The table lists lattice parameter b and effective electron mass for 8 crystals of space group P1 that contain nitrogen, all calculated with LDA in CP2K.

```
crystal        b (Å)  electron mass (mₑ)
YScIn2N4        6.56                0.15
ScAl6Ga4InN12   6.02                0.28
YAlIn2N4        5.92                0.18
ScAlGa2In2N6    5.73                0.25
ZrSi2GeN4O2     5.47                1.41
SiGe3N4O2       5.36                0.41
Mg3ZnSi2Ge2N8   5.32                0.31
MgZn3Si2Ge2N8   5.30                0.30
```

YScIn2N4 has the largest lattice parameter b of the set, 6.56 Å, while the smallest lattice parameter b is that of MgZn3Si2Ge2N8, 5.30 Å. There is a general tendency for a larger lattice parameter b to come with a smaller effective electron mass. Not every pair follows the tendency. The lattice parameter b of ZrSi2GeN4O2 is larger than that of MgZn3Si2Ge2N8 (5.47 Å versus 5.30 Å), while its effective electron mass of 1.41 mₑ is larger than the 0.30 mₑ of MgZn3Si2Ge2N8. Mean lattice parameter b: 6.06 Å for the 4 crystals that contain indium, 5.36 Å for all others. Calculations of this type leave open whether all these crystals can be made, and a number of them exist only on paper.